Computed band gaps of crystals that contain bromine

We calculated band gaps for 9 crystals that contain bromine with PBEsol in FLEUR, and the results are collected in the table below. All structures used here come from an earlier relaxation with r2SCAN. The mean atomic mass column is worked out from the formula and is not an output of the calculations.

| crystal | structure | mean atomic mass (u) | band gap (eV) |
|---|---|---|---|
| CsPbIBr2 | P4/mmm | 125 | 1.37 |
| Cs4CdPb3Br12 | Im-3m | 111 | 1.48 |
| Cd2SbBr | R-3m | 107 | 0.00 |
| Cs2CdPbBr6 | P4/mmm | 106 | 0.68 |
| AgBr | rock salt | 94 | 0.51 |
| CuAg3Br4 | Pm-3m | 88 | 0.00 |
| Rb6IBr5 | C2/m | 87 | 3.63 |
| CsAg2BrCl2 | Cmcm | 83 | 2.10 |
| Zn2SbBr | R-3m | 83 | 0.00 |

There is no obvious pattern connecting band gap with mean atomic mass in the table.